Films that contain aluminium: electron affinity, ionisation energy and minimum direct gap

This entry collects calculated values of the electron affinity, ionisation energy and minimum direct gap for 13 films that contain aluminium. All calculations were carried out in GPAW at the HSE06@PBE level. The structural parameters on which these values rest were obtained in an earlier relaxation with r2SCAN.

| crystal | crystal structure | film | electron affinity (eV) | ionisation energy (eV) | minimum direct gap (eV) |
|---|---|---|---|---|---|
| Al3As2P(100) | I-4m2 | 10.0 Å | 4.29 | 5.8 | 1.8 |
| AlInAsP(100) | Pmn2_1 | 10.2 Å | 4.00 | 5.7 | 1.7 |
| AlInSbP(11-20) | R3m | 10.8 Å | 3.93 | 5.3 | 1.4 |
| Al4SbAs3(010) | Cm | 8.2 Å | 3.90 | 5.6 | 2.0 |
| GaAlAs2(11-20) | R3m | 12.2 Å | 3.88 | 5.5 | 2.0 |
| AlGa2AsP2(11-20) | P3m1 | 7.9 Å | 3.88 | 5.8 | 2.2 |
| Ga3AlAs4(11-20) | P3m1 | 10.0 Å | 3.63 | 5.6 | 2.1 |
| AlGa4P5(100) | Imm2 | 3.9 Å | 3.44 | 6.2 | 2.7 |
| AlGa3As3P(010) | Cm | 4.0 Å | 3.40 | 5.8 | 2.6 |
| Al2In3As3P2(010) | Cm | 4.1 Å | 3.38 | 5.9 | 2.6 |
| GaAlN2(100) | Pca2_1 | 8.2 Å | 3.16 | 6.5 | 3.4 |
| TaAlO4(001) | P2/c | 9.8 Å | 3.11 | 8.0 | 4.9 |
| AlN(110) | zinc blende | 7.7 Å | 2.75 | 6.4 | 4.0 |

For most pairs of crystals in the table, the one with the larger minimum direct gap has the smaller electron affinity. Al3As2P(100) and AlInSbP(11-20) illustrate that the relation is not strict: Al3As2P(100) has the larger minimum direct gap of the two (1.8 eV against 1.4 eV), yet the larger electron affinity (4.29 eV against 3.93 eV). Of all entries, the minimum direct gap is largest for TaAlO4(001) and smallest for AlInSbP(11-20), the values being 4.9 eV and 1.4 eV respectively. For the subset of 8 crystals that contain arsenic, the average minimum direct gap amounts to 2.1 eV, whereas the other crystals give an average of 3.3 eV.